### Crystals of space group R3m: computed Young's modulus, formation energy and elastic constant C33

The table below covers 14 crystals of space group R3m. Its columns give the Young's modulus, formation energy and elastic constant C33. None of these values was measured. They come from PET-OMat-S calculations in UPET 0.3.1.

| crystal | Young's modulus (GPa) | formation energy (eV/atom) | C33 (GPa) |
|---|---|---|---|
| TiSi4C5 | 298.9 | -0.1851 | 426.4 |
| InAuTe2 | 28.7 | -0.2297 | 33.5 |
| Al5Sb4P | 74.3 | -0.1918 | 107.9 |
| Y3Sc3AlN7 | 279.7 | -1.6878 | 370.0 |
| AlGa2B2P5 | 152.2 | -0.2224 | 233.7 |
| Ga4In3P7 | 96.1 | -0.3069 | 140.7 |
| Si3GePbC5 | 301.4 | 0.3619 | 406.7 |
| HfNbW2C3 | 250.2 | -0.3629 | 473.1 |
| Ga5SbAs4 | 87.8 | -0.2734 | 117.2 |
| Al2Ga2InSb5 | 62.2 | -0.1244 | 88.6 |
| Sn4SeS7 | 62.1 | -0.3768 | 84.9 |
| Cu4Se3C4SN4 | 44.2 | 0.1762 | 184.6 |
| Al5Bi2Sb3 | 64.6 | -0.0411 | 89.7 |
| ZrTa2Nb2N5 | 204.8 | -1.0961 | 317.9 |

Crystals with a higher elastic constant C33 tend to have a higher Young's modulus as well. Compare Cu4Se3C4SN4 with Al5Sb4P. The elastic constant C33 is 184.6 GPa for Cu4Se3C4SN4 and 107.9 GPa for Al5Sb4P. By the tendency, you would expect the opposite of what we find: the Young's modulus of Cu4Se3C4SN4 is lower, 44.2 GPa against 74.3 GPa. The 4 crystals that contain carbon have a mean Young's modulus of 223.7 GPa. For the others the mean is 111.2 GPa. The highest Young's modulus belongs to Si3GePbC5 (301.4 GPa). The lowest Young's modulus belongs to InAuTe2 (28.7 GPa).